For 8 sheets that contain arsenic the calculated energy above the bulk and density of states near the Fermi level are given below. The calculations used PBE+D3(BJ) and were run in GPAW.

| crystal | form | energy above the bulk (J/m²) | DOS within 0.2 eV of the Fermi level (states/eV per atom) |
|---|---|---|---|
| Bi2Sb2As3Br3 | 2 layers | 0.30 | 0.24 |
| InAsS4 | single layer | 0.38 | 0.35 |
| Al2SbAs | 4 layers | 0.45 | 0.09 |
| AuBiAsBr | 3 layers | 0.47 | 0.15 |
| AuBiAsCl | single layer | 0.50 | 0.60 |
| RhAsI | single layer | 0.79 | 0.70 |
| PdPtAsI | 3 layers | 0.79 | 0.42 |
| MoAsI | 3 layers | 1.17 | 0.46 |

The energy above the bulk is highest for MoAsI, with 1.17 J/m², and lowest for Bi2Sb2As3Br3, with 0.30 J/m². Broadly, a higher energy above the bulk comes with a higher density of states near the Fermi level in this table, although the pattern is not strict. Al2SbAs and Bi2Sb2As3Br3 go against this tendency. Al2SbAs has the higher energy above the bulk (0.45 J/m² against 0.30 J/m²), yet its density of states near the Fermi level is lower (0.09 states/eV per atom against 0.24 states/eV per atom). AuBiAsBr likewise does not follow the pattern when set beside InAsS4. With 0.47 J/m² against 0.38 J/m², its energy above the bulk is higher, while its density of states near the Fermi level is lower: 0.15 states/eV per atom for AuBiAsBr and 0.35 states/eV per atom for InAsS4. The 3 crystals that contain iodine have a mean energy above the bulk of 0.92 J/m², the others one of 0.42 J/m².